This report covers 15 point defects in crystals that contain tungsten. Their change in volume per atom and distance to the site's neighbours were obtained from SevenNet-0+D3(BJ) calculations carried out in SevenNet and are given in the following table.

```
crystal    crystal structure                                                                defect  change in volume (%)  mean distance to neighbours (Å)
W4Se5S3                   Cm                                            Bi-doped, cell of 24 atoms                  3.16                           2.7385
W3MoS8                  Pmm2                                            Br-doped, cell of 24 atoms                  2.20                           2.6166
WMoSe4                 P-6m2                                            Te-doped, cell of 24 atoms                  1.86                           2.7050
WMoTeS3                 P3m1                                            Ga-doped, cell of 36 atoms                  1.70                           2.6492
W3Se2S4                   Cm                                                              12.5% Cl                  1.53                           2.5178
W2SeS3                Pmn2_1                                            Bi-doped, cell of 24 atoms                  1.28                           2.7301
WTeSe                 P6_3mc                                            Sb-doped, cell of 24 atoms                  0.84                           2.7142
WMoSi4                    P2                                            Nb-doped, cell of 36 atoms                  0.73                           2.6304
WSe2                P6_3/mmc  Cl-doped, −0.5% biaxial strain in the (0001) plane, cell of 24 atoms                  0.45                           2.5398
WMoSe2S2               P-6m2                                                              11.1% Fe                  0.18                           2.3458
WSeS                    P3m1                                            Cl-doped, cell of 36 atoms                 −0.24                           2.5356
W3MoSe4S4                 Cm                                                              12.5% Cl                 −0.26                           2.5269
W2Mo2SeS7               P3m1                                                                 25% V                 −0.47                           2.3964
WMo3S8                 P-6m2                                                              16.7% Re                 −1.02                           2.4020
WS2                 P6_3/mmc                                             C-doped, cell of 24 atoms                 −1.51                           2.0952
```

Of the crystals in the table, Bi-doped W4Se5S3 has the largest distance to the site's neighbours, at 2.7385 Å, and C-doped WS2 the smallest, at 2.0952 Å. The table shows a tendency for distance to the site's neighbours and change in volume per atom to increase together, though not without exceptions. One departure from the trend concerns Bi-doped W2SeS3 and Br-doped W3MoS8. With a distance to the site's neighbours of 2.7301 Å, Bi-doped W2SeS3 lies above Br-doped W3MoS8 at 2.6166 Å, but its change in volume per atom, 1.28 %, is smaller than that of Br-doped W3MoS8, 2.20 %.